The band gap, electron affinity and ionisation energy shown below for 15 films with (11-20) faces were calculated with LDA, with every run done in VASP 6.6.1.

| crystal | crystal structure | film | band gap (eV) | electron affinity (eV) | ionisation energy (eV) |
|---|---|---|---|---|---|
| BaSrCuBrO2(11-20) | R3m | 6.1 Å | 1.3 | 1.924 | 3.224 |
| CaZn2Sb2(11-20) | P-3m1 | 8.7 Å | 0.6 | 3.519 | 4.153 |
| Li3Sb(11-20) | P6_3/mmc | 6.8 Å | 0.8 | 3.550 | 4.393 |
| LiZnSb(11-20) | P6_3mc | 6.5 Å | 0.3 | 4.356 | 4.620 |
| GaAlAs2(11-20) | R3m | 10.0 Å | 0.7 | 4.643 | 5.322 |
| AlGaPN(11-20) | P3m1 | 5.2 Å | 1.4 | 4.088 | 5.536 |
| GaInN2(11-20) | P3m1 | 5.0 Å | 0.6 | 4.951 | 5.548 |
| MgZn2O3(11-20) | P3m1 | 6.4 Å | 1.8 | 4.116 | 5.959 |
| ScInO3(11-20) | R3c | 5.4 Å | 2.2 | 4.092 | 6.264 |
| ScInCdO4(11-20) | R3m | 3.4 Å | 2.0 | 4.279 | 6.323 |
| NaNbO3(11-20) | R3c | 10.8 Å | 2.6 | 4.260 | 6.872 |
| Li2ZrMoO6(11-20) | R-3 | 7.6 Å | 2.0 | 5.068 | 7.030 |
| MgSnO3(11-20) | R-3 | 7.9 Å | 1.4 | 5.691 | 7.079 |
| AlGaO3(11-20) | R3c | 9.7 Å | 2.4 | 5.012 | 7.373 |
| LiAsO3(11-20) | R-3 | 7.2 Å | 2.8 | 5.049 | 7.876 |

BaSrCuBrO2(11-20) and LiAsO3(11-20) mark the lower and upper limits of the ionisation energy, with 3.224 eV and 7.876 eV respectively. There is a general trend for the band gap and the ionisation energy to rise together, although it does not hold for every crystal. The rule does not hold for every pair. Although ScInO3(11-20) has the larger band gap (2.2 eV, compared with 1.4 eV for MgSnO3(11-20)), its ionisation energy of 6.264 eV is lower than the 7.079 eV of MgSnO3(11-20). For the other crystals the mean ionisation energy is 6.200 eV, whereas the 3 crystals that contain antimony average 4.389 eV.